Worked example: Debye temperature, shear modulus and mean nearest-neighbour distance of crystals that contain tantalum

Let us work through a set of 11 crystals that contain tantalum. Their Debye temperature, shear modulus and mean nearest-neighbour distance were calculated with the unnamed code at the PBEsol level and are listed below. Some of the crystals in this list exist only on paper. Calculations of this kind do not settle whether all of them can be made.

| crystal | elastic Debye temperature (K) | shear modulus (GPa) | mean nearest-neighbour distance (Å) |
|---|---|---|---|
| Ti2TaNbN4 (Cmmm) | 699.96 | 183.7 | 2.14 |
| TiTaC2 (P4/mmm) | 721.33 | 231.1 | 2.18 |
| Ta3VC4 (Pm-3m) | 626.38 | 219.3 | 2.19 |
| Hf3Ta5N8 (Amm2) | 539.75 | 194.5 | 2.20 |
| HfTa2Nb2C5 (Imm2) | 643.82 | 223.3 | 2.22 |
| ZrTaVSi6 (P2) | 621.52 | 133.8 | 2.54 |
| Ta3Al2W3 (R32) | 345.21 | 101.7 | 2.59 |
| TaWMo4 (Cmmm) | 409.47 | 125.3 | 2.72 |
| Ta2AlCu (P4/mmm) | 323.72 | 71.0 | 2.75 |
| TaNbW2 (F-43m) | 292.13 | 79.5 | 2.78 |
| TiTaAg2 (P-6m2) | 266.06 | 45.5 | 2.82 |

Of all the crystals listed, TiTaAg2 has the largest mean nearest-neighbour distance, 2.82 Å, while Ti2TaNbN4 has the smallest, 2.14 Å. As a rule, a larger mean nearest-neighbour distance tends to come with a lower Debye temperature in this table, though not in every case. A departure from this is found for TiTaC2 and Ti2TaNbN4. Although the mean nearest-neighbour distance of TiTaC2 is larger (2.18 Å versus 2.14 Å), its Debye temperature is higher (721.33 K versus 699.96 K).